Calculated with PET-OMAD-S in UPET 0.3.1, the Young's modulus, Debye temperature, density and elastic constant C33 of 10 crystals that contain yttrium are collected in the table below.

```
crystal    structure  Young's modulus (GPa)  elastic Debye temperature (K)  density (g/cm³)  C33 (GPa)
YIn2N3         P-3m1                    222                          476.7              7.6      278.3
YNi2Si2       I4/mmm                    175                          458.5              6.0      216.8
YCo3B2        P6/mmm                    280                          576.2              7.6      276.6
NaYSe2          R-3m                     61                          265.1              4.5       57.5
NaYO2           R-3m                    121                          458.5              4.4      115.3
YCo2Si2       I4/mmm                    244                          547.1              6.2      240.4
YSc2Al3N6       P3m1                    352                          844.1              4.7      486.1
YRu2Ge2       I4/mmm                    148                          334.1              8.4      191.4
Y2Al2GaN5        R3m                    125                          446.4              4.6      312.3
YTe          WC type                    103                          277.2              6.4      140.7
```

The highest Young's modulus in the table belongs to YSc2Al3N6 (352 GPa), the lowest to NaYSe2 (61 GPa). As a rule, a higher Young's modulus goes with a higher Debye temperature in this table, though not in every case. Not every pair follows this. For YRu2Ge2, the Young's modulus is higher than for NaYO2 (148 GPa against 121 GPa), but the Debye temperature is lower (334.1 K against 458.5 K).